## Calculated outward shift of the neighbours and defect formation energy for point defects in crystals that contain phosphorus

The table lists outward shift of the neighbours and defect formation energy for 11 point defects in crystals that contain phosphorus. All values were calculated at the PET-OMat-S+D3(BJ) level with UPET.

<table>
<tr><th>crystal</th><th>crystal structure</th><th>defect</th><th>mean outward shift of neighbours (Å)</th><th>defect formation energy (eV)</th></tr>
<tr><td>In2SbP</td><td>P3m1</td><td>Sb-on-In antisite (next to 1 P and 3 Sb), cell of 36 atoms</td><td>0.067</td><td>1.149</td></tr>
<tr><td>AlB2P3</td><td>P3m1</td><td>P-on-B antisite (site 2 of 2), cell of 24 atoms</td><td>0.205</td><td>2.038</td></tr>
<tr><td>Al4SbP3</td><td>Amm2</td><td>Sb-on-Al antisite (next to 2 P and 2 Sb), cell of 32 atoms</td><td>0.212</td><td>2.140</td></tr>
<tr><td>Ga3InP4</td><td>R3m</td><td>Ga-on-P antisite (site 3 of 4), cell of 32 atoms</td><td>0.074</td><td>2.365</td></tr>
<tr><td>Ga5InP6</td><td>P3m1</td><td>In-on-P antisite (site 5 of 6), cell of 36 atoms</td><td>0.212</td><td>2.909</td></tr>
<tr><td>GaAlP2</td><td>R3m</td><td>Ga-on-P antisite (next to 3 Al and 1 Ga), cell of 28 atoms</td><td>0.124</td><td>3.392</td></tr>
<tr><td>Al3Ga3AsP5</td><td>P3m1</td><td>P vacancy (site 3 of 5), cell of 35 atoms</td><td>-0.203</td><td>3.754</td></tr>
<tr><td>AlP</td><td>zinc blende</td><td>P-on-Al antisite, cell of 32 atoms</td><td>-0.007</td><td>3.922</td></tr>
<tr><td>Al4Ga2As3P3</td><td>Pm</td><td>Al vacancy (site 2 of 4), cell of 23 atoms</td><td>-0.167</td><td>3.957</td></tr>
<tr><td>AlIn5P6</td><td>P-4m2</td><td>In vacancy (site 3 of 3), cell of 23 atoms</td><td>-0.331</td><td>4.120</td></tr>
<tr><td>Al2AsP</td><td>P-4m2</td><td>Al vacancy, cell of 31 atoms</td><td>-0.243</td><td>4.636</td></tr>
</table>

On the whole, the defect formation energy is lower in crystals whose outward shift of the neighbours is larger. Compare the In-on-P antisite in Ga5InP6 (outward shift of the neighbours 0.212 Å, defect formation energy 2.909 eV) with the Sb-on-In antisite in In2SbP (outward shift of the neighbours 0.067 Å, defect formation energy 1.149 eV). Here the crystal with the larger outward shift of the neighbours has the higher defect formation energy.

No charged defects are considered. Each energy is for atoms exchanged with the pure elements.